Calculations with r2SCAN+rVV10 in the unnamed code gave the gap between filled and empty levels and maximum atomic spin moment listed here. The table holds 9 point defects in crystals that contain carbon.

| crystal | crystal structure | defect | gap between filled and empty levels (eV) | max. spin moment of an atom (μB) |
|---|---|---|---|---|
| GeSiC2 | P-6m2 | C vacancy (next to 3 Si), cell of 35 atoms | 0.000 | 0.115 |
| CaCO3 | R-3c | Cl-doped, cell of 40 atoms | 2.246 | 0.213 |
| MnCN2 | R-3m | As-doped, cell of 32 atoms | 1.362 | 4.375 |
| Al4CO4 | Cmc2_1 | 6.25% Pb | 0.982 | 0.333 |
| Y2C3N6 | C2/m | Se-doped, cell of 33 atoms | 1.060 | 0.126 |
| Na2PtC2 | P-3m1 | C vacancy, cell of 29 atoms | 0.346 | 0.680 |
| C | P6_3/mmc | C vacancy (site 2 of 2), cell of 47 atoms | 0.000 | 0.248 |
| SiC | P6_3mc | Nb-doped, cell of 32 atoms | 0.000 | 0.437 |
| Sc4C3 | I-43d | Mn-doped, cell of 28 atoms | 0.000 | 3.116 |

There is no clear link between maximum atomic spin moment and gap between filled and empty levels in these data. As-doped MnCN2 has the largest maximum atomic spin moment, at 4.375 μB. The C vacancy in GeSiC2 has the smallest, at 0.115 μB.